For 7 crystals that contain bismuth we computed the minimum direct gaps at the HSE06 level in the unnamed code. The results are given in the following table. Before these calculations, all structures were relaxed with PBE+D3(BJ). The mean atomic mass in the table comes straight from the formula, not from the calculations.

```json
[
  {"crystal": "Bi2Te2Se (R-3m)", "mean atomic mass (u)": 150, "minimum direct gap (eV)": 0.4},
  {"crystal": "Bi2Te2S (R-3m)", "mean atomic mass (u)": 141, "minimum direct gap (eV)": 0.5},
  {"crystal": "Bi4Te3S3 (P2/m)", "mean atomic mass (u)": 131, "minimum direct gap (eV)": 0.5},
  {"crystal": "Sc2Bi2Te3Se3 (Cm)", "mean atomic mass (u)": 113, "minimum direct gap (eV)": 0.9},
  {"crystal": "TiBiO3 (R-3)", "mean atomic mass (u)": 61, "minimum direct gap (eV)": 1.7},
  {"crystal": "TaBiC2 (R3m)", "mean atomic mass (u)": 103, "minimum direct gap (eV)": 1.7},
  {"crystal": "AlBiO3 (R-3)", "mean atomic mass (u)": 57, "minimum direct gap (eV)": 4.4}
]
```

The minimum direct gap and the mean atomic mass mostly move in opposite directions here. A crystal with a larger minimum direct gap usually has a lower mean atomic mass. On average, the minimum direct gap is 0.6 eV for the 4 crystals that contain tellurium and 2.6 eV for all others.